**Table of band gap and ionisation energy for sheets that contain gallium**

The following table holds results for 7 sheets that contain gallium, namely their band gap and ionisation energy. These were computed with rev-vdW-DF2 in Quantum ESPRESSO 7.5.

| crystal | form | band gap (eV) | ionisation energy (eV) |
|---|---|---|---|
| GaBi2SbTe6 | 2 layers | 0.24 | 5.162 |
| Ga5InTe6 | single layer | 1.30 | 5.180 |
| Ga2Se5 | single layer | 1.40 | 5.550 |
| GaSe | turned 180°, Se over a hollow | 1.32 | 5.656 |
| Ga2SeS | 2 layers | 1.62 | 5.876 |
| GaS | 4 layers | 1.70 | 5.913 |
| GaSBr | single layer | 1.36 | 6.538 |

In this table, a higher ionisation energy mostly goes along with a larger band gap. This does not hold for GaSBr and Ga2SeS. Although GaSBr has the higher ionisation energy of the two (6.538 eV against 5.876 eV), its band gap is smaller, at 1.36 eV against 1.62 eV.